## Table of effective electron mass and shear modulus for crystals that contain gallium

The following data cover 9 crystals that contain gallium. Their effective electron mass and shear modulus were calculated with PBEsol, using the unnamed code.

| crystal | structure | electron mass (mₑ) | shear modulus (GPa) |
|---|---|---|---|
| Ga5InP6 | Cm | 0.1 | 48.4 |
| SrAlGaS4 | P4/nbm | 0.4 | 23.8 |
| GaIn5P6 | P31m | 0.1 | 34.3 |
| Y3ScGa4In4N12 | P3m1 | 0.2 | 64.5 |
| AlGaIn2S6 | P-6m2 | 0.1 | 30.0 |
| Ga3CuP2S2 | P-4m2 | 0.1 | 43.9 |
| AlGa2AsN2 | C222_1 | 0.1 | 69.7 |
| Al2Ga2SbAs2P | P2 | 0.1 | 39.0 |
| Al2Ga4SbP5 | Pm | 0.1 | 45.2 |

At 69.7 GPa, the shear modulus of AlGa2AsN2 is the highest in the table. The shear modulus of SrAlGaS4, at 23.8 GPa, is the lowest. Within this set of crystals, the effective electron mass cannot be read off from the shear modulus. Averaged over the 3 crystals that contain sulfur, the shear modulus is 32.6 GPa. For the others the mean is 50.2 GPa.